Transverse speed of sound, Poisson's ratio and Young's modulus across crystals of space group Pm-3m

Listed here are 10 crystals of space group Pm-3m, each with its transverse speed of sound, Poisson's ratio and Young's modulus as calculated in the unnamed code at the PBE level.

```
crystal      transverse speed of sound (km/s)  Poisson's ratio  Young's modulus (GPa)
Ta4SiC3                                 3.486            0.247                  391.6
Hf4CN3                                  3.571            0.230                  418.4
Ta4Si3C                                 2.866            0.289                  230.6
LuSc3S4                                 3.252            0.275                  134.2
Y4BiSb3                                 2.343            0.252                   87.5
Mg3ZnSe4                                2.932            0.240                   97.8
SnPb3Te4                                1.815            0.241                   60.9
Ti8Mn4BeOs3                             2.792            0.339                  184.5
CdSn3Te4                                1.915            0.263                   59.2
Sn4As3P                                 2.333            0.277                   88.3
```

Of all the crystals in the table, Hf4CN3 has the highest transverse speed of sound at 3.571 km/s, while SnPb3Te4 has the lowest at 1.815 km/s. There is a general tendency for the Young's modulus to be higher in crystals whose transverse speed of sound is higher, with some exceptions. The tendency does not hold for LuSc3S4 and Ta4Si3C. Although the transverse speed of sound of LuSc3S4 is higher (3.252 km/s against 2.866 km/s), its Young's modulus is lower than that of Ta4Si3C (134.2 GPa against 230.6 GPa). Splitting the table helps here: the 3 crystals that contain tin reach a mean transverse speed of sound of 2.021 km/s, and the remaining ones 3.035 km/s.